Calculated values of change in volume per atom, distance to the site's neighbours and density of states near the Fermi level for point defects in crystals that contain germanium

I ran PBEsol calculations in VASP for 14 point defects in crystals that contain germanium, and the table gives the change in volume per atom, distance to the site's neighbours and density of states near the Fermi level that came out of them.

```
crystal     crystal structure                                             defect  change in volume (%)  mean distance to neighbours (Å)  DOS within 0.4 eV of the Fermi level (states/eV per atom)
SnGeSiC                P6_3mc                         Al-doped, cell of 32 atoms                 0.301                           2.4255                                                      0.111
Si4GeSn3                P-43m                                           12.5% Ga                 0.611                           2.5561                                                      0.184
Si5GeC4                    Cm                                              25% N                -1.441                           1.9152                                                      0.186
Si3GeC2                 I-4m2                                              25% N                 7.533                           1.8666                                                      0.188
Si5Ge2Sn3                  Cm                                             10% Sb                 3.730                           2.6689                                                      0.188
Si5Ge2C3                  R3m                                            8.33% B                 1.556                           1.9657                                                      0.198
WSiGe                  P4/mmm                         Sn-doped, cell of 24 atoms                 1.957                           2.7399                                                      0.212
PdPt3Si3Ge                 Pm  16.7% As, +1.5% biaxial strain in the (100) plane                 1.192                           2.6708                                                      0.314
NiPdSiGe                 Pmm2                                           12.5% Cu                 0.626                           2.6447                                                      0.316
HgGeSb2                   R3m                                             25% Si                -8.963                           2.5195                                                      0.333
Ir4Si3Ge               Pmc2_1                                           8.33% As                 0.892                           2.5998                                                      0.391
CaAgGe                  P-62m                                           16.7% In                 1.761                           3.1250                                                      0.437
AlMoGe                 P3_212                         Ga-doped, cell of 27 atoms                 0.151                           2.7124                                                      0.468
Ti2SiGe                  Cmmm                                             25% Nb                 2.364                           2.8126                                                      0.595
```

A larger distance to the site's neighbours usually goes with a higher density of states near the Fermi level here. Si5Ge2Sn3 with 10% Sb and HgGeSb2 with 25% Si go against this: with 2.6689 Å against 2.5195 Å, Si5Ge2Sn3 with 10% Sb has the larger distance to the site's neighbours, while its density of states near the Fermi level (0.188 states/eV per atom) is lower than that of HgGeSb2 with 25% Si (0.333 states/eV per atom). Another case I want to point out involves Sn-doped WSiGe and Ir4Si3Ge with 8.33% As. I obtain a distance to the site's neighbours of 2.7399 Å for Sn-doped WSiGe and 2.5998 Å for Ir4Si3Ge with 8.33% As, so Sn-doped WSiGe has the larger distance to the site's neighbours. The density of states near the Fermi level of Sn-doped WSiGe, however, is lower, with 0.212 states/eV per atom for Sn-doped WSiGe against 0.391 states/eV per atom for Ir4Si3Ge with 8.33% As. Compare Si4GeSn3 with 12.5% Ga with Ir4Si3Ge with 8.33% As. With 2.5561 Å and 2.5998 Å, the two are almost alike in distance to the site's neighbours, yet the density of states near the Fermi level is 0.184 states/eV per atom for Si4GeSn3 with 12.5% Ga and 0.391 states/eV per atom for Ir4Si3Ge with 8.33% As.